The table lists the formation energy and density of states near the Fermi level of 8 crystals that contain vanadium, calculated with rev-vdW-DF2 in Quantum ESPRESSO 7.5. The column of mean atomic mass depends only on the formula of each crystal, not on the calculations.

| crystal | structure | mean atomic mass (u) | formation energy (eV/atom) | DOS within 0.2 eV of the Fermi level (states/eV per atom) |
|---|---|---|---|---|
| VGaSn2 | R3m | 89.52 | 0.25 | 0.88 |
| VGaSi2 | R3m | 44.21 | 0.22 | 0.86 |
| V2GeSnC2 | P3m1 | 52.87 | 0.29 | 0.78 |
| VS2 | CdI2 type | 38.35 | -1.05 | 0.72 |
| VGaGe2 | R3m | 66.48 | 0.19 | 0.67 |
| VGe2As | R3m | 67.78 | 0.09 | 0.64 |
| VWMoS6 | Cm | 58.12 | -1.01 | 0.38 |
| YVS6 | Pm | 41.53 | -1.03 | 0.31 |

In general, the density of states near the Fermi level is higher where the formation energy is higher. VGe2As departs from this tendency: its formation energy is higher than that of VS2 (0.09 eV/atom against -1.05 eV/atom), yet its density of states near the Fermi level is lower (0.64 states/eV per atom against 0.72 states/eV per atom). Along VGaSi2 0.86 states/eV per atom, VGaGe2 0.67 states/eV per atom, VGaSn2 0.88 states/eV per atom, one element descends its group, and the density of states near the Fermi level rises at some steps and falls at others.